Band gaps: calculated values for crystals of space group Fm-3m

This table gives calculated values of the band gaps for 10 crystals of space group Fm-3m, obtained with PBE0@PBE in GPAW 26.7.0. Structural relaxation preceded the calculations and was done with PBEsol. The mean atomic mass follows from the formula of each crystal and therefore does not depend on the calculations.

```
crystal    mean atomic mass (u)  band gap (eV)
NaSbF6                    32.34            8.2
Ba2NaBrO6                 47.35            3.4
Cs2GeF6                   50.27            9.4
Na2PtCl6                  50.42            3.7
K2PtCl6                   54.00            3.9
Ba2MgWO6                  57.88            5.4
Cs2GeCl6                  61.24            4.3
Rb2PtCl6                  64.30            4.0
Ba2CdWO6                  66.69            5.5
Cs2PtCl6                  74.84            4.2
```

Cs2GeF6 has the largest band gap in the table (9.4 eV). The smallest band gap is found for Ba2NaBrO6 (3.4 eV). The table shows no clear relation between mean atomic mass and band gap. Although the mean atomic mass of Cs2GeF6 (50.27 u) is close to that of Na2PtCl6 (50.42 u), the band gap of Cs2GeF6 is 9.4 eV, clearly different from the 3.7 eV of Na2PtCl6.